The table lists the calculated surface energy, ionisation energy and minimum direct gap of 10 films with (010) faces. All values were obtained with r2SCAN in GPAW.

| crystal | crystal structure | film | surface energy (J/m²) | ionisation energy (eV) | minimum direct gap (eV) |
|---|---|---|---|---|---|
| NaMoO3F(010) | P2_1/m | 7.4 Å | 0.39 | 8.487 | 3.534 |
| CaCl2(010) | Pnnm | 19.2 Å | 0.32 | 8.151 | 5.920 |
| HfSnO4(010) | Pnc2 | 4.9 Å | 2.03 | 7.953 | 2.837 |
| HfSiO4(010) | Cmmm | 6.6 Å | 1.15 | 7.596 | 2.746 |
| CsBaI3(010) | Pnma | 10.5 Å | 0.20 | 6.057 | 4.173 |
| Al4GaAs5(010) | Cm | 8.0 Å | 0.82 | 5.585 | 1.778 |
| Ge2TeSe(010) | Cm | 8.1 Å | 0.28 | 5.085 | 1.161 |
| AlBN2(010) | Cm | 4.0 Å | 2.78 | 4.934 | 1.486 |
| Al2AsN(010) | Cm | 5.4 Å | 0.68 | 4.887 | 1.474 |
| Ge2BiSbTe5(010) | Cm | 9.1 Å | 0.20 | 4.714 | 0.203 |

In the table, the minimum direct gap of CaCl2(010) (5.920 eV) is the largest, and that of Ge2BiSbTe5(010) (0.203 eV) the smallest. Across the table, the minimum direct gap mostly increases with the ionisation energy. The tendency does not hold for HfSnO4(010) compared with CsBaI3(010). Although the ionisation energy of HfSnO4(010) is higher, at 7.953 eV against 6.057 eV, its minimum direct gap of 2.837 eV is smaller than the 4.173 eV of CsBaI3(010).